**Results for crystals of space group I4/mmm that contain platinum: density of states near the Fermi level and lattice parameter a**

The density of states near the Fermi level and lattice parameter a of 6 crystals of space group I4/mmm that contain platinum were computed with VASP, using SCAN+rVV10, and are shown in the following table.

| crystal | DOS within 0.2 eV of the Fermi level (states/eV per atom) | a (Å) |
|---|---|---|
| PdPt2 | 1.699 | 2.75 |
| AgPt2 | 1.092 | 2.72 |
| Pt2Si | 0.238 | 3.89 |
| NbAl5Pt2 | 0.384 | 4.08 |
| Pt2Rh | 1.707 | 2.72 |
| AuPt2 | 1.140 | 2.78 |

Compare PdPt2 and AgPt2. Their lattice parameter a is close (2.75 Å against 2.72 Å), their density of states near the Fermi level is not (1.699 states/eV per atom against 1.092 states/eV per atom). Crystals with a larger lattice parameter a mostly have a lower density of states near the Fermi level. One exception is PdPt2. Its lattice parameter a is larger than that of AgPt2 (2.75 Å against 2.72 Å), and still its density of states near the Fermi level, at 1.699 states/eV per atom, is higher than that of AgPt2, at 1.092 states/eV per atom.